We run PBE calculations in the unnamed code on 9 point defects in crystals that contain titanium and collect their change in volume per atom, density of states near the Fermi level and distance to the site's neighbours in the table below.

```json
[
  {"crystal": "TiSi", "crystal structure": "Pnma", "defect": "6.25% V", "change in volume (%)": -0.74, "DOS within 0.4 eV of the Fermi level (states/eV per atom)": 0.443, "mean distance to neighbours (Å)": 2.593},
  {"crystal": "Ti6CN5", "crystal structure": "Cmmm", "defect": "Cr-doped, cell of 24 atoms", "change in volume (%)": -0.69, "DOS within 0.4 eV of the Fermi level (states/eV per atom)": 0.408, "mean distance to neighbours (Å)": 2.106},
  {"crystal": "TiTaO4", "crystal structure": "I4_1md", "defect": "Co-doped, cell of 36 atoms", "change in volume (%)": -0.43, "DOS within 0.4 eV of the Fermi level (states/eV per atom)": 0.411, "mean distance to neighbours (Å)": 2.117},
  {"crystal": "TiNb3N4", "crystal structure": "Imm2", "defect": "5% C", "change in volume (%)": 0.30, "DOS within 0.4 eV of the Fermi level (states/eV per atom)": 0.420, "mean distance to neighbours (Å)": 2.212},
  {"crystal": "Ti", "crystal structure": "Cmmm", "defect": "8.33% Hf, +3% biaxial strain in the (10-10) plane", "change in volume (%)": 1.42, "DOS within 0.4 eV of the Fermi level (states/eV per atom)": 1.191, "mean distance to neighbours (Å)": 3.042},
  {"crystal": "Ti2Si3Ge", "crystal structure": "C2", "defect": "Zr-doped, cell of 36 atoms", "change in volume (%)": 1.48, "DOS within 0.4 eV of the Fermi level (states/eV per atom)": 0.362, "mean distance to neighbours (Å)": 2.775},
  {"crystal": "Ti3NbSi8", "crystal structure": "Cm", "defect": "Hf-doped, cell of 24 atoms", "change in volume (%)": 1.91, "DOS within 0.4 eV of the Fermi level (states/eV per atom)": 0.355, "mean distance to neighbours (Å)": 2.726},
  {"crystal": "ZrTiN2", "crystal structure": "R-3m", "defect": "25% Hf", "change in volume (%)": 2.62, "DOS within 0.4 eV of the Fermi level (states/eV per atom)": 0.374, "mean distance to neighbours (Å)": 2.238},
  {"crystal": "Ti3CN2", "crystal structure": "P-3m1", "defect": "25% B", "change in volume (%)": 2.99, "DOS within 0.4 eV of the Fermi level (states/eV per atom)": 0.354, "mean distance to neighbours (Å)": 2.232}
]
```

- The table shows a clear tendency. Crystals whose density of states near the Fermi level is higher mostly have a change in volume per atom that is smaller.
- Compare Ti with 8.33% Hf with Cr-doped Ti6CN5. With 1.191 states/eV per atom against 0.408 states/eV per atom, Ti with 8.33% Hf has the higher density of states near the Fermi level, yet its change in volume per atom of 1.42 % comes out larger than the -0.69 % we find for Cr-doped Ti6CN5.
- Of all these crystals, TiSi with 6.25% V shows the smallest change in volume per atom at -0.74 %, while Ti3CN2 with 25% B reaches 2.99 %, the largest change in volume per atom here.